Values for minimum direct gap and volume per atom of 19 crystals that contain phosphorus come from PBE calculations run in VASP.

| crystal | structure | minimum direct gap (eV) | volume per atom (Å³) |
|---|---|---|---|
| PbPSe3 | P2_1/c | 1.8 | 27.43 |
| Y2Mg3P4 | P-43m | 1.8 | 26.96 |
| Ga2AsP | Pmc2_1 | 0.8 | 22.22 |
| Mg3AsP | Cmme | 0.7 | 22.87 |
| AlGa6P7 | R3m | 1.6 | 20.85 |
| Al4GaAsP4 | Cm | 1.8 | 21.38 |
| In2B2SbAs2P | C2 | 0.2 | 20.85 |
| K4P3Cl3 | Cm | 1.9 | 41.39 |
| B3P2N | P3m1 | 0.6 | 9.86 |
| AlIn2SbP2 | Imm2 | 0.2 | 27.46 |
| Al2In2SbAs2P | Pm | 0.3 | 27.07 |
| Ga4AsP3 | P3m1 | 0.9 | 21.55 |
| Mg4PI5 | P-62m | 1.3 | 35.84 |
| BiPSe4 | Cm | 0.7 | 33.50 |
| AlGaTlP3 | Imm2 | 0.7 | 23.10 |
| Ga7As6P | R3m | 0.3 | 23.31 |
| InB2P3 | R3 | 0.7 | 16.20 |
| GaBPN | R3m | 0.7 | 12.03 |
| AlGa3As2P2 | P3m1 | 0.8 | 22.23 |

At 41.39 Å³, the volume per atom of K4P3Cl3 is the largest here. The volume per atom of B3P2N, 9.86 Å³, is the smallest. Sorting by the volume per atom does not sort the minimum direct gap in any clear way. Y2Mg3P4 and AlIn2SbP2 have nearly the same volume per atom (26.96 Å³, 27.46 Å³) but clearly different minimum direct gap: 1.8 eV vs 0.2 eV.